This table contains lattice parameter a and density of states near the Fermi level of 11 crystals of the CsCl type. The values come from r2SCAN+SOC calculations run in VASP 6.6.1.

```
crystal,a (Å),DOS within 0.2 eV of the Fermi level (states/eV per atom)
AlRh,2.9784,0.3
AlRu,2.9845,0.7
GaRh,3.0056,0.4
PtRu,3.0921,1.5
AgRu,3.1290,1.5
ScRu,3.2019,0.8
InRh,3.2099,0.6
ScAg,3.4168,0.7
YRh,3.4186,0.5
MgSc,3.5979,1.1
PbTe,3.9804,0.6
```

Sorting the entries by lattice parameter a does not produce any clear trend in density of states near the Fermi level. Going down the group in AlRh 2.9784 Å, GaRh 3.0056 Å, InRh 3.2099 Å, the lattice parameter a becomes larger each time.